**Computed values of density and minimum optical phonon frequency in crystals of space group P-3m1**

This table covers 8 crystals of space group P-3m1. For each crystal it gives density and minimum optical phonon frequency. The values come from LDA calculations run in the unnamed plane-wave code.

| crystal | density (g/cm³) | min. optical phonon at Γ (cm⁻¹) |
|---|---|---|
| Nb2W | 12.474 | 151.0 |
| WMo2 | 13.698 | 178.4 |
| LaYO3 | 6.442 | 75.1 |
| Cs2PdC2 | 4.902 | 27.0 |
| Rb2PdC2 | 4.103 | 39.6 |
| Na2PdC2 | 3.456 | 93.2 |
| K2PdC2 | 3.136 | 55.9 |
| La2O3 | 6.964 | 108.0 |

In this table, a higher density tends to go with a higher minimum optical phonon frequency. The tendency has exceptions. Cs2PdC2 and Na2PdC2 are an example of an exception. Although the density of Cs2PdC2 is higher, at 4.902 g/cm³ against 3.456 g/cm³, its minimum optical phonon frequency is lower, at 27.0 cm⁻¹ against 93.2 cm⁻¹.